**Calculated minimum direct gap, surface energy and ionisation energy of films with (11-20) faces**

The table lists the minimum direct gap, surface energy and ionisation energy of 8 films with (11-20) faces, calculated with LDA in Quantum ESPRESSO.

| crystal | crystal structure | film | minimum direct gap (eV) | surface energy (J/m²) | ionisation energy (eV) |
|---|---|---|---|---|---|
| CdHgAsI(11-20) | R3m | 6.7 Å | 1.47 | 0.22 | 5.474 |
| Li5Br2Cl3(11-20) | R-3m | 3.6 Å | 4.65 | 0.33 | 6.827 |
| MgZn3CdS5(11-20) | R3m | 3.8 Å | 2.49 | 0.50 | 6.290 |
| Al2PN(11-20) | P3m1 | 3.4 Å | 2.68 | 0.58 | 5.951 |
| NaSnP(11-20) | P6_3mc | 3.8 Å | 0.72 | 0.60 | 4.007 |
| Al2Ga3As2P3(11-20) | R3m | 3.9 Å | 1.92 | 0.77 | 5.761 |
| GaInN2(11-20) | P3m1 | 5.0 Å | 0.60 | 1.71 | 5.559 |
| YScAlN3(11-20) | P3m1 | 4.7 Å | 0.62 | 2.74 | 3.697 |

The minimum direct gap is largest for Li5Br2Cl3(11-20) (4.65 eV) and smallest for GaInN2(11-20) (0.60 eV). In most cases, the crystal with the larger minimum direct gap also has the higher ionisation energy. An exception: the minimum direct gap of NaSnP(11-20) is larger than that of GaInN2(11-20) (0.72 eV against 0.60 eV), but its ionisation energy is lower (4.007 eV against 5.559 eV).